This table gives calculated values of gap between filled and empty levels and maximum shift of a host atom for 9 point defects in crystals that contain tellurium. The calculations were done with r2SCAN+D4 in the unnamed plane-wave code.

<table>
<tr><th>crystal</th><th>crystal structure</th><th>defect</th><th>gap between filled and empty levels (eV)</th><th>max. shift of a host atom (Å)</th></tr>
<tr><td>Zn2CdTe3</td><td>P3m1</td><td>Zn-on-Cd antisite, cell of 24 atoms</td><td>1.435</td><td>0.175</td></tr>
<tr><td>Zn3CdTe2SeS</td><td>Cm</td><td>Se-on-Te antisite, cell of 32 atoms</td><td>1.218</td><td>0.146</td></tr>
<tr><td>MgZn4Te2Se3</td><td>Cm</td><td>Zn-on-Te antisite (next to 4 Zn), cell of 30 atoms</td><td>0.823</td><td>0.804</td></tr>
<tr><td>In4TeSe2S</td><td>P3m1</td><td>Se-on-S antisite (site 1 of 2), cell of 48 atoms</td><td>0.649</td><td>0.058</td></tr>
<tr><td>AgInTe2</td><td>P-4m2</td><td>Te vacancy, cell of 31 atoms</td><td>0.389</td><td>0.698</td></tr>
<tr><td>GaIn3TeSe3</td><td>P3m1</td><td>Ga interstitial, cell of 33 atoms</td><td>0.000</td><td>0.149</td></tr>
<tr><td>RbBiTe2</td><td>P6_3/mmc</td><td>Rb interstitial, cell of 33 atoms</td><td>0.000</td><td>0.921</td></tr>
<tr><td>MgZnCdTe3</td><td>P3m1</td><td>Cd-on-Te antisite (next to 3 Mg and 1 Zn), cell of 24 atoms</td><td>0.000</td><td>0.128</td></tr>
<tr><td>SiBiTe3</td><td>–</td><td>Si-on-Bi antisite, sheet, cell of 30 atoms</td><td>0.000</td><td>0.262</td></tr>
</table>

If you compare the gap between filled and empty levels with the maximum shift of a host atom, you will not find any clear pattern here. The mean gap between filled and empty levels is 0.869 eV for the 4 crystals that contain zinc, and 0.208 eV for those that do not.